For this table I ran VASP with r2SCAN on 9 crystals that contain vanadium and took their net spin moments per atom from the output. The structures themselves come from an earlier relaxation with PBE+U. Keep in mind that the mean atomic mass is not a computed result. It is fixed by the composition.

| crystal | net moment per atom (μB) | mean atomic mass (u) |
|---|---|---|
| VFeGe2O6 (C2/c) | 0.000 | 34.8 |
| NaYVO4 (Pbcm) | 0.000 | 32.4 |
| RbKV2F10 (Pmc2_1) | 0.000 | 29.7 |
| Ca2VGe2O8 (P4bm) | 0.077 | 31.1 |
| Ca3VCuO6 (C2/c) | 0.182 | 30.1 |
| KV3AgO7 (Fmmm) | 0.250 | 34.3 |
| V3O5F (Pc) | 0.444 | 28.0 |
| KV4Co3O12 (R-3) | 0.600 | 30.6 |
| V7BiO12 (Cm) | 0.700 | 37.9 |

There is no pattern I can make out linking net spin moment per atom to mean atomic mass for these crystals.